Crystals of space group R3m that contain phosphorus: formation energy, density, mean nearest-neighbour distance and minimum direct gap

The following table collects calculated values of the formation energy, density, mean nearest-neighbour distance and minimum direct gap for 7 crystals of space group R3m that contain phosphorus. Each value was obtained with AM05, as implemented in SIESTA.

| crystal | formation energy (eV/atom) | density (g/cm³) | mean nearest-neighbour distance (Å) | minimum direct gap (eV) |
|---|---|---|---|---|
| Al5AsP4 | -0.502 | 2.608 | 2.3872 | 2.3 |
| Al2GaInP4 | -0.396 | 3.441 | 2.3919 | 1.3 |
| Al2Ga3As2P3 | -0.409 | 3.888 | 2.3954 | 1.2 |
| AlGa4As2P3 | -0.395 | 4.207 | 2.3932 | 1.2 |
| Ga5AsP4 | -0.386 | 4.311 | 2.3796 | 1.3 |
| Ga4InAs2P3 | -0.328 | 4.655 | 2.4089 | 0.7 |
| In5AsP4 | -0.213 | 4.835 | 2.5725 | 0.3 |

The table shows a tendency for the minimum direct gap to decrease as the mean nearest-neighbour distance increases. The tendency does not hold for Al5AsP4 and Ga5AsP4: Al5AsP4 has the larger mean nearest-neighbour distance, 2.3872 Å against 2.3796 Å, but a larger minimum direct gap, 2.3 eV against 1.3 eV. The series Al5AsP4 2.3872 Å, Ga5AsP4 2.3796 Å, In5AsP4 2.5725 Å shows no steady trend in the mean nearest-neighbour distance as one element moves down its group.